# Calculated mean nearest-neighbour distance, band gap and density of crystals of space group R3m that contain oxygen

The table lists 13 crystals of space group R3m that contain oxygen with their mean nearest-neighbour distance, band gap and density, calculated with PBEsol in Quantum ESPRESSO. The column of mean atomic mass was obtained from the formula alone.

| crystal | mean nearest-neighbour distance (Å) | band gap (eV) | mean atomic mass (u) | density (g/cm³) |
|---|---|---|---|---|
| LiHO | 1.308 | 4.7 | 8 | 1.76 |
| LiCNO | 1.435 | 4.7 | 12 | 1.90 |
| NaHO | 1.399 | 3.3 | 13 | 2.20 |
| KHO | 1.499 | 3.5 | 19 | 2.15 |
| MgO | 1.977 | 3.4 | 20 | 2.81 |
| KNbO3 | 2.072 | 2.1 | 36 | 4.66 |
| Zn6CuO7 | 1.960 | 0.0 | 41 | 5.77 |
| Al4Cd2S7O | 2.290 | 0.9 | 41 | 3.80 |
| AlAgO2 | 1.874 | 0.0 | 42 | 5.61 |
| BaSr2Zr2Nb2O12 | 2.135 | 2.2 | 46 | 5.43 |
| ScAgPt3O8 | 2.043 | 1.2 | 67 | 8.95 |
| InAgPt3O8 | 2.047 | 0.7 | 72 | 9.43 |
| Zr2Hf3NO4 | 2.240 | 0.0 | 80 | 11.38 |

Mean nearest-neighbour distance: maximum for Al4Cd2S7O (2.290 Å), minimum for LiHO (1.308 Å). The mean atomic mass and the mean nearest-neighbour distance tend to increase together. Against the tendency, the mean nearest-neighbour distance of InAgPt3O8 is smaller than that of Al4Cd2S7O (2.047 Å against 2.290 Å), although InAgPt3O8 has the higher mean atomic mass (72 u against 41 u). The mean nearest-neighbour distance rises step by step along LiHO 1.308 Å, NaHO 1.399 Å, KHO 1.499 Å, where only one element changes, down its group.

Band gaps calculated with PBEsol are usually smaller than measured ones.